### Table of distance to the site's neighbours and change in volume per atom for point defects in crystals that contain germanium

Calculations with PET-OMat-S in UPET 0.3.1 gave the distance to the site's neighbours and change in volume per atom of 11 point defects in crystals that contain germanium, which are listed in the table.

| crystal | crystal structure | defect | mean distance to neighbours (Å) | change in volume (%) |
|---|---|---|---|---|
| GeSn | Pm | 25% P | 2.551 | −2.14 |
| ZnCdSiGeO6 | R3 | Cu-doped, cell of 40 atoms | 2.344 | −2.00 |
| Fe2GeSn | P-6m2 | 11.1% Ga | 2.644 | −1.38 |
| ZrGeTe | P4/nmm | 25% Hf | 2.961 | −0.37 |
| NaGe2N3 | Cmc2_1 | O-doped, cell of 36 atoms | 1.869 | 0.04 |
| SiGe | P-6m2 | 2.78% Al, +0.8% biaxial strain in the (0001) plane | 2.446 | 0.18 |
| SiGe3 | P3m1 | 4.17% As | 2.532 | 0.38 |
| ScFeGe | P-62m | Cr-doped, cell of 27 atoms | 2.591 | 0.73 |
| Cu2GeSe3 | Imm2 | In-doped, cell of 30 atoms | 2.636 | 1.07 |
| Si5Ge | P3m1 | 2.5% In | 2.542 | 1.38 |
| Si2GeSn3N8 | Imm2 | Bi-doped, cell of 28 atoms | 2.219 | 1.95 |

The change in volume per atom ranged from −2.14 % for GeSn with 25% P to 1.95 % for Bi-doped Si2GeSn3N8. Knowing the distance to the site's neighbours of a crystal here gave no clear indication of its change in volume per atom. A close match in distance to the site's neighbours (2.551 Å for GeSn with 25% P, 2.591 Å for Cr-doped ScFeGe) did not carry over to the change in volume per atom, which was −2.14 % and 0.73 % respectively.